Calculated density of states near the Fermi level, change in volume per atom and distance to the site's neighbours for point defects in crystals that contain aluminium

Each row of the table is one of 7 point defects in crystals that contain aluminium, and the columns give the density of states near the Fermi level, change in volume per atom and distance to the site's neighbours. These numbers were not measured but calculated, with PBEsol in VASP.

```json
[
  {"crystal": "NbAl12", "crystal structure": "Im-3", "defect": "Ga-doped, cell of 26 atoms", "DOS within 0.4 eV of the Fermi level (states/eV per atom)": 0.460, "change in volume (%)": -0.137, "mean distance to neighbours (Å)": 2.849},
  {"crystal": "VAlC2", "crystal structure": "P3m1", "defect": "25% Zn, +2% biaxial strain in the (0001) plane", "DOS within 0.4 eV of the Fermi level (states/eV per atom)": 0.375, "change in volume (%)": -0.328, "mean distance to neighbours (Å)": 2.102},
  {"crystal": "Ti5Al2C3", "crystal structure": "R-3m", "defect": "16.7% In", "DOS within 0.4 eV of the Fermi level (states/eV per atom)": 0.350, "change in volume (%)": 1.109, "mean distance to neighbours (Å)": 2.992},
  {"crystal": "Al2CuPt", "crystal structure": "P4mm", "defect": "Au-doped, cell of 32 atoms", "DOS within 0.4 eV of the Fermi level (states/eV per atom)": 0.329, "change in volume (%)": 0.548, "mean distance to neighbours (Å)": 2.738},
  {"crystal": "BaAl4", "crystal structure": "I4/mmm", "defect": "11.1% K", "DOS within 0.4 eV of the Fermi level (states/eV per atom)": 0.277, "change in volume (%)": -0.166, "mean distance to neighbours (Å)": 3.523},
  {"crystal": "Zr2Al4C5", "crystal structure": "R-3m", "defect": "8.33% In", "DOS within 0.4 eV of the Fermi level (states/eV per atom)": 0.172, "change in volume (%)": 1.815, "mean distance to neighbours (Å)": 2.231},
  {"crystal": "Al2GaBSb4", "crystal structure": "P3m1", "defect": "Zn-doped, cell of 32 atoms", "DOS within 0.4 eV of the Fermi level (states/eV per atom)": 0.113, "change in volume (%)": -0.893, "mean distance to neighbours (Å)": 2.561}
]
```

It is natural to ask whether the change in volume per atom and the distance to the site's neighbours are linked. For the crystals in this table, there is no clear sign that they are. On average, the distance to the site's neighbours is 2.442 Å for the 3 crystals that contain carbon and 2.918 Å for all the others. Of all the crystals in the table, BaAl4 with 11.1% K has the largest distance to the site's neighbours, at 3.523 Å, and VAlC2 with 25% Zn has the smallest distance to the site's neighbours, at 2.102 Å.